Below are the calculated mean nearest-neighbour distance and density of 16 crystals that contain nitrogen. The calculations used PBEsol as implemented in VASP. The mean atomic mass is not a result of the calculations, but follows directly from the chemical formula.

| crystal | mean atomic mass (u) | mean nearest-neighbour distance (Å) | density (g/cm³) |
|---|---|---|---|
| In6I3N (Fm-3m) | 108.4 | 2.7808 | 5.268 |
| B3PN2 (P3m1) | 15.2 | 1.6196 | 3.310 |
| HfTiN2 (P3m1) | 63.6 | 2.1669 | 10.190 |
| Sc3GaN4 (Pm-3m) | 32.6 | 2.2148 | 4.979 |
| Al2Ga4P3N3 (Cm) | 39.0 | 2.0625 | 4.262 |
| ZrTi2NbN4 (P2/m) | 42.0 | 2.1417 | 6.818 |
| Nb4CN3 (Pm-3m) | 53.2 | 2.1978 | 8.322 |
| YAl3N4 (P3m1) | 28.2 | 1.9291 | 3.873 |
| ScAl3In2N6 (P3m1) | 36.6 | 1.9718 | 4.777 |
| AlGa2N3 (C2/c) | 34.7 | 2.0598 | 6.375 |
| HfTi2C2N (I4mm) | 52.0 | 2.1136 | 8.183 |
| Al4Ga2AsN5 (Cm) | 32.7 | 1.9563 | 4.432 |
| GaIn2N3 (Cmcm) | 56.9 | 2.0394 | 7.005 |
| SiGeN2O (Cc) | 28.9 | 1.6987 | 3.729 |
| GaBiN2 (P3m1) | 76.7 | 2.0514 | 8.128 |
| Na2VNO6 (R32) | 20.7 | 1.6274 | 2.506 |

Of all the entries, HfTiN2 reaches the highest density and Na2VNO6 the lowest, with 10.190 g/cm³ and 2.506 g/cm³ respectively. In most pairs of crystals, the one with the higher density also has the higher mean atomic mass. The comparison of HfTi2C2N with In6I3N runs against the tendency: the density of HfTi2C2N is higher (8.183 g/cm³ against 5.268 g/cm³), whereas its mean atomic mass is lower (52.0 u against 108.4 u). Density equals mean atomic mass over volume per atom. The atoms of In6I3N are heavier than those of HfTi2C2N, but they also take up more room, 34.2 Å³ compared with 10.6 Å³, and this is what makes In6I3N the less dense crystal. The 3 crystals that contain titanium have a mean density of 8.397 g/cm³, compared with 5.151 g/cm³ for the others.